# Density of states near the Fermi level and mean nearest-neighbour distance of crystals of space group Cmcm: calculated values

Listed below are 8 crystals of space group Cmcm with their density of states near the Fermi level and mean nearest-neighbour distance. These are calculated values, obtained with PBE in VASP.

```
crystal  DOS within 0.2 eV of the Fermi level (states/eV per atom)  mean nearest-neighbour distance (Å)
InCd2P                                                        0.24                                2.770
InCd2N                                                        0.27                                2.473
Re3B                                                          0.57                                2.236
Li2Al                                                         0.26                                2.704
Al2In                                                         0.44                                2.877
YAlSi                                                         0.29                                2.750
Zn2InN                                                        0.23                                2.274
CaGa                                                          0.53                                2.930
```

In this table, the density of states near the Fermi level and the mean nearest-neighbour distance do not appear to be related in any clear way.